Calculated values, r2SCAN in VASP 6.6.1: band gap on the k-point mesh and maximum atomic spin moment for 7 crystals of space group Cm, one row per crystal. Before these runs, the structures were relaxed with PBE+U. A gap below 0.1 eV counts as zero.

| crystal | gap on the k-point mesh (eV) | max. spin moment of an atom (μB) |
|---|---|---|
| LiHf2MnF11 | 4.2 | 4.64 |
| NaTa4Fe5O18 | 1.5 | 4.08 |
| Fe11AgO17 | 1.3 | 4.05 |
| VMn2PO7 | 1.1 | 4.50 |
| SrLaNi3O7 | 1.0 | 1.84 |
| Rb3Ti7VO17 | 0.6 | 1.78 |
| Cr2FeCo3O8 | 0.0 | 3.97 |

Where the maximum atomic spin moment is larger, the band gap on the k-point mesh is usually larger too. The rule is not strict. VMn2PO7 and NaTa4Fe5O18 do not fit the trend: maximum atomic spin moment 4.50 μB against 4.08 μB, yet band gap on the k-point mesh 1.1 eV against 1.5 eV, so the band gap on the k-point mesh of VMn2PO7 is smaller. Of all rows, LiHf2MnF11 shows the largest maximum atomic spin moment, at 4.64 μB. The smallest maximum atomic spin moment belongs to Rb3Ti7VO17, at 1.78 μB.